Runs with rev-vdW-DF2 in VASP 6.6.1 give the minimum direct gap, ionisation energy and layer spacing of 8 sheets that contain hydrogen shown below.

| crystal | form | minimum direct gap (eV) | ionisation energy (eV) | layer spacing (Å) |
|---|---|---|---|---|
| AlHO2 | 3 layers | 4.12 | 5.8 | 6.02 |
| ScHO2 | 2 layers | 3.93 | 5.5 | 6.52 |
| LiHO | 2 layers | 3.63 | 5.2 | 4.33 |
| MgH2O2 | 2 layers | 3.08 | 4.6 | 4.67 |
| Mg2H2O3 | 2 layers | 2.48 | 4.0 | 7.38 |
| SiH | 2 layers | 2.23 | 5.3 | 4.96 |
| ZnCdH4O4 | 2 layers | 2.02 | 4.3 | 4.61 |
| CdH2O2 | 2 layers | 1.93 | 4.5 | 4.64 |

The minimum direct gap is largest for AlHO2, at 4.12 eV, and smallest for CdH2O2, at 1.93 eV. Across the table, ionisation energies and minimum direct gaps mostly rise together. Exceptions exist, among them SiH and MgH2O2. The ionisation energy of SiH is higher (5.3 eV versus 4.6 eV), while its minimum direct gap is smaller (2.23 eV versus 3.08 eV).